**Calculated band gap, Debye temperature, Young's modulus and Poisson's ratio of crystals of space group P-43m that contain sulfur**

For each of 11 crystals of space group P-43m that contain sulfur, the table gives band gap, Debye temperature, Young's modulus and Poisson's ratio. The values come from calculations with PBE, carried out in GPAW 26.7.0.

| crystal | band gap (eV) | elastic Debye temperature (K) | Young's modulus (GPa) | Poisson's ratio |
|---|---|---|---|---|
| NbCu3S4 | 1.7 | 295 | 61.0 | 0.237 |
| Li3SbS4 | 2.6 | 189 | 14.8 | 0.248 |
| Li3NbS4 | 2.8 | 212 | 16.9 | 0.257 |
| NbAg3S4 | 1.6 | 190 | 31.3 | 0.279 |
| Zn4S3O | 1.1 | 358 | 89.7 | 0.314 |
| Cd4Te3S | 0.5 | 170 | 38.3 | 0.331 |
| Na3Li4AgS4 | 2.2 | 297 | 36.3 | 0.340 |
| Cd4TeS3 | 0.7 | 200 | 44.0 | 0.342 |
| Zn4SO3 | 0.4 | 380 | 101.8 | 0.345 |
| Hg4Te3S | 0.0 | 131 | 32.4 | 0.357 |
| Hg4TeS3 | 0.0 | 149 | 37.3 | 0.363 |

Where the Poisson's ratio is higher, the band gap is mostly smaller. The tendency does not hold in every case. Compare Li3NbS4 and NbCu3S4: the former has the higher Poisson's ratio (0.257 against 0.237), but its band gap is larger (2.8 eV against 1.7 eV). For Na3Li4AgS4 and Cd4TeS3, the Poisson's ratio is 0.340 and 0.342 respectively, nearly the same, whereas the band gap is 2.2 eV and 0.7 eV. Mean band gap: 2.5 eV for the 3 crystals that contain lithium, 0.8 eV for the rest.

The band gaps given here, calculated with PBE, are expected to be smaller than measured band gaps in most cases.